For 17 crystals of space group P-42_1m that contain oxygen, the table gives the band gaps as obtained from r2SCAN calculations carried out with VASP. The mean atomic mass in the table is not a result of the calculations but follows directly from the chemical formula.

| crystal | band gap (eV) | mean atomic mass (u) |
|---|---|---|
| MgAs2O6 | 0.8 | 30 |
| TiGeO4 | 2.0 | 31 |
| NbVO4 | 0.2 | 35 |
| TiSnO4 | 2.2 | 38 |
| MgTaNbO6 | 2.8 | 44 |
| ZrSnO4 | 3.4 | 46 |
| KLaZrSnO6 | 3.6 | 48 |
| Ba2ZnGe2O7 | 3.7 | 50 |
| HfNbO4 | 0.0 | 56 |
| NbWO4 | 0.0 | 57 |
| Ta2CuO6 | 0.6 | 58 |
| WO3 | 1.5 | 58 |
| IrRuO4 | 0.0 | 60 |
| MgBi2O6 | 0.0 | 60 |
| HfSnO4 | 3.4 | 60 |
| LuTaO4 | 3.7 | 70 |
| TaWO4 | 0.0 | 71 |

Averaged over the 4 crystals that contain tin, the band gap is 3.1 eV. For the remaining crystals the mean is 1.2 eV. Between the band gap and the mean atomic mass there is no clear relation in this table.